The following 12 crystals that contain fluorine were calculated with PET-OMat-S in UPET, and the table reports their density and volume per atom. Unlike the other columns, the mean atomic mass is obtained from the formula rather than from the calculations.

```
crystal           density (g/cm³)  mean atomic mass (u)  volume per atom (Å³)
BeF2 (rutile)                 3.3                    16                 7.929
AlF3 (ReO3 type)              2.9                    21                12.044
NaF (rock salt)               2.7                    21                12.933
TiOF2 (P4/mmm)                2.9                    25                14.409
KNaFeF4 (I4mm)                2.9                    28                15.610
FeF3 (R-3c)                   3.4                    28                13.696
K2NiF4 (I4/mmm)               3.2                    30                15.646
CoF2 (P4_2/mnm)               4.4                    32                12.114
InH2F (P4/mmm)                3.6                    34                15.568
Sn2OF5 (C2/m)                 4.8                    44                15.088
AlTlF4 (I4/mcm)               5.8                    51                14.576
BaPdF4 (I4/mcm)               4.9                    53                18.117
```

The volume per atom is largest for BaPdF4 and smallest for BeF2, with values of 18.117 Å³ and 7.929 Å³ respectively. The volumes per atom and mean atomic masses broadly follow each other: where the volume per atom is larger, the mean atomic mass is mostly higher too. One departure concerns K2NiF4 and AlTlF4. The volume per atom is 15.646 Å³ for K2NiF4 and 14.576 Å³ for AlTlF4, while the mean atomic mass is 30 u and 51 u respectively, so the mean atomic mass of K2NiF4 is lower despite the larger volume per atom. Although their volumes per atom are almost equal, at 14.409 Å³ and 14.576 Å³, TiOF2 and AlTlF4 differ markedly in mean atomic mass: 25 u against 51 u.